# Density, mean nearest-neighbour distance and formation energy for crystals of space group Pmmm

Calculations with PBE in Quantum ESPRESSO supplied the density, mean nearest-neighbour distance and formation energy shown here for 10 crystals of space group Pmmm.

```
crystal,density (g/cm³),mean nearest-neighbour distance (Å),formation energy (eV/atom)
CsKNaScF6,3.41,2.26,-3.2582
Sc3AlN4,4.19,2.17,-1.6770
V2SiGe,6.12,2.51,-0.1870
SrZrRuPbO6,7.20,2.17,-2.0939
TaAlB4,7.85,1.96,-0.2969
HfTiSiGe,7.99,2.70,-0.4298
MnFe2Co,8.21,2.45,0.0327
Mn2CoNi,8.43,2.49,-0.0264
MnFeNiPd,8.70,2.63,-0.0187
FePt2Re,18.13,2.69,-0.0699
```

Values of density range from 3.41 g/cm³ for CsKNaScF6 up to 18.13 g/cm³ for FePt2Re. Crystals with a higher density mostly have a higher formation energy as well, though not without exceptions. For FePt2Re (density 18.13 g/cm³, formation energy -0.0699 eV/atom) and MnFe2Co (density 8.21 g/cm³, formation energy 0.0327 eV/atom), the tendency fails: the higher density belongs to FePt2Re, yet its formation energy is lower. The comparison of HfTiSiGe with V2SiGe runs against the tendency too: density is 7.99 g/cm³ for HfTiSiGe and 6.12 g/cm³ for V2SiGe, so HfTiSiGe has the higher density, but formation energy is -0.4298 eV/atom for HfTiSiGe and -0.1870 eV/atom for V2SiGe, which makes it lower for HfTiSiGe.